The table lists shear modulus, lattice parameter a and bulk modulus for 9 crystals with the rock-salt structure, calculated with r2SCAN+rVV10 in VASP 6.6.1.

| crystal | shear modulus (GPa) | a (Å) | bulk modulus (GPa) |
|---|---|---|---|
| ZrC | 175 | 4.7055 | 234 |
| YN | 131 | 4.8863 | 173 |
| NiO | 101 | 4.1774 | 224 |
| ZnO | 74 | 4.2649 | 193 |
| GeSe | 49 | 5.5984 | 66 |
| CdS | 40 | 5.4409 | 86 |
| SnS | 34 | 5.7803 | 62 |
| InAu | 11 | 5.6522 | 82 |
| CsH | 7 | 6.3034 | 11 |

The highest shear modulus in the table belongs to ZrC (175 GPa), the lowest to CsH (7 GPa). The data show a tendency for a higher shear modulus to go with a higher bulk modulus. YN and NiO deviate from this tendency. YN has the higher shear modulus of the two (131 GPa against 101 GPa), yet its bulk modulus is lower than that of NiO (173 GPa against 224 GPa).